Calculations with optB86b-vdW in VASP yield the density, mean nearest-neighbour distance and lattice parameter c of 6 crystals of space group Cmmm that contain nickel, which the table collects.

\begin{tabular}{lrrr}
\hline
crystal & density (g/cm³) & mean nearest-neighbour distance (Å) & c (Å) \\
\hline
LaNiCu4 & 8.23 & 2.5638 & 4.0187 \\
LaNi2Cu3 & 8.33 & 2.5368 & 3.9684 \\
LiY2MgNi & 3.90 & 2.7873 & 3.6512 \\
Y2MgNiAu & 7.06 & 2.8168 & 3.6371 \\
Y2MgNiCu & 5.25 & 2.7482 & 3.6233 \\
Y2MgCdNi & 5.42 & 2.8302 & 3.6227 \\
\hline
\end{tabular}

Of the crystals in the table, LaNiCu4 has the largest lattice parameter c, 4.0187 Å, and Y2MgCdNi the smallest lattice parameter c, 3.6227 Å. On the whole, a larger mean nearest-neighbour distance goes with a smaller lattice parameter c. LaNiCu4 and LaNi2Cu3 depart from this pattern. The mean nearest-neighbour distance is larger for LaNiCu4 (2.5638 Å) than for LaNi2Cu3 (2.5368 Å), yet the lattice parameter c of LaNiCu4, at 4.0187 Å, is larger than the 3.9684 Å found for LaNi2Cu3. Calculations of this kind do not show whether all of these crystals can be made, and some of them exist only on paper.